# Results for crystals of space group I4_1/amd, volume per atom, band gap and effective hole mass

This table covers 8 crystals of space group I4_1/amd. For each, the volume per atom, band gap and effective hole mass were computed with r2SCAN. VASP was used.

```
crystal,volume per atom (Å³),band gap (eV),hole mass (mₑ)
HfSiO4,10.68,6.0,2.275
ScPO4,10.51,5.2,2.435
NbBO4,9.07,3.0,1.919
LiInO2,10.90,2.6,0.964
AuBr,29.40,2.4,0.568
AuCl,25.73,2.1,0.509
YInN2,13.73,1.6,0.634
HfCdN2,12.69,1.0,0.592
```

- On the whole, the effective hole mass is smaller in crystals whose volume per atom is larger. The trend is not without exceptions.
- Against this tendency, the effective hole mass of HfSiO4 (2.275 mₑ) is larger than that of NbBO4 (1.919 mₑ), although HfSiO4 has a larger volume per atom (10.68 Å³ against 9.07 Å³).
- Averaged over the 4 crystals that contain oxygen, the volume per atom is 10.29 Å³. Averaged over the others, it is 20.39 Å³.
- The volume per atom ranges from 9.07 Å³ for NbBO4 to 29.40 Å³ for AuBr.